# Computed band gap and net spin moment per atom, crystals that contain nickel

We calculate the band gap and net spin moment per atom of 17 crystals that contain nickel with HSE06, using the unnamed code, and collect the results in the table below. All structures come from a prior relaxation with PBE.

```
crystal            structure  band gap (eV)  net moment per atom (μB)
Fe7NiN2               P4/mmm          0.000                     2.074
Li2Mn3NiO8              R-3m          2.114                     0.786
V2MnNiO7                  C2          1.614                     0.636
AlNi2O4               spinel          0.000                     0.429
Rb2NiO2               I4/mmm          3.850                     0.400
RbK3Ni2O4               Amm2          3.738                     0.400
K2NiO2                I4/mmm          3.686                     0.400
HfNiO3                   R-3          4.969                     0.400
CsRbNi2Cl6             P-6m2          4.200                     0.400
CdNi3Ge4O8                Pm          0.000                     0.375
Ni8CN                  Fm-3m          0.000                     0.329
NiSnPF                P4/mmm          0.000                     0.299
ZrNiF6                 Fm-3m          6.325                     0.250
MnNiO3                   R-3          3.058                     0.200
CoNiO3                   R3c          0.000                     0.200
La2NiS4               I4/mmm          0.000                     0.102
KNiF3       cubic perovskite          6.200                     0.000
```

The table places Fe7NiN2 at one end of the net spin moment per atom range, with 2.074 μB, and KNiF3 at the other, with 0.000 μB. We find no clear link between net spin moment per atom and band gap in these data.